The density, mean nearest-neighbour distance and formation energy of 13 crystals that contain tantalum are listed in the table below. All values were calculated at the SCAN level with GPAW.

```
crystal            density (g/cm³)  mean nearest-neighbour distance (Å)  formation energy (eV/atom)
TaC (rock salt)               14.6                                2.223                     -0.6402
TaNbC2 (P-6m2)                11.2                                2.226                     -0.5420
TaS4 (P4/mcc)                  5.5                                2.263                     -0.6428
TaP (WC type)                 11.3                                2.522                     -0.9624
TaSe4 (P4/mcc)                 7.3                                2.567                     -0.5214
TaRuGe (P-6m2)                13.1                                2.580                     -0.4465
TaAs (I4_1md)                 12.5                                2.592                     -0.5779
TaAlRu2 (Heusler)             11.9                                2.652                     -0.9317
TaPtRu2 (Heusler)             16.1                                2.683                     -0.1181
TaVW2 (Pmmm)                  16.1                                2.716                     -0.0559
TiTaW2 (Pmmm)                 15.4                                2.717                     -0.0024
TaMo (CsCl type)              14.0                                2.773                     -0.2063
TaTe4 (P4/mcc)                 7.8                                2.863                     -0.2543
```

The lowest formation energy is obtained for TaP, with -0.9624 eV/atom, and the highest for TiTaW2, with -0.0024 eV/atom. On the whole, crystals with a larger mean nearest-neighbour distance are found to have a higher formation energy. An exception is found for TaAlRu2 and TaNbC2. The mean nearest-neighbour distance of TaAlRu2 is larger (2.652 Å against 2.226 Å), yet its formation energy is lower (-0.9317 eV/atom against -0.5420 eV/atom). Another deviation is observed for TaP, whose mean nearest-neighbour distance is larger than that of TaC (2.522 Å versus 2.223 Å). Nevertheless, the formation energy obtained for TaP, -0.9624 eV/atom, is lower than the -0.6402 eV/atom found for TaC. Down the group, the formation energy increases monotonically: TaS4 -0.6428 eV/atom, TaSe4 -0.5214 eV/atom, TaTe4 -0.2543 eV/atom.